Table of bulk modulus and maximum zone-centre phonon frequency without LO shift: crystals of space group Amm2

The table lists 14 crystals of space group Amm2 with their bulk modulus and maximum zone-centre phonon frequency without LO shift, all calculated with PET-OMat-S in UPET.

```
crystal      bulk modulus (GPa)  max. phonon at Γ, no LO shift (cm⁻¹)
Mn2Fe2Ni3Pt                 138                                   283
Ta2MoCN2                    304                                   735
Fe3Co5B4                    242                                   539
W3MoSi7Ge                   205                                   425
Co9Ag                       162                                   257
TaWMoP3                     209                                   423
Mn5Fe3Pt8                   169                                   261
Zr2NbRu3Si3                 192                                   395
Co3Ni5B4                    257                                   540
Zr3Ta2CN4                   248                                   572
LaZrGa2Pb2                   53                                   183
PdPt5SiGe2                  178                                   317
TiCrMo2B4                   259                                   785
Co5Pd                       174                                   280
```

The bulk modulus and the maximum zone-centre phonon frequency without LO shift tend to go together. A higher bulk modulus usually comes with a higher maximum zone-centre phonon frequency without LO shift. Compare Mn5Fe3Pt8 and Mn2Fe2Ni3Pt: the bulk modulus is 169 GPa for Mn5Fe3Pt8 and 138 GPa for Mn2Fe2Ni3Pt, while the maximum zone-centre phonon frequency without LO shift is 261 cm⁻¹ and 283 cm⁻¹. So here the higher bulk modulus goes with the lower maximum zone-centre phonon frequency without LO shift.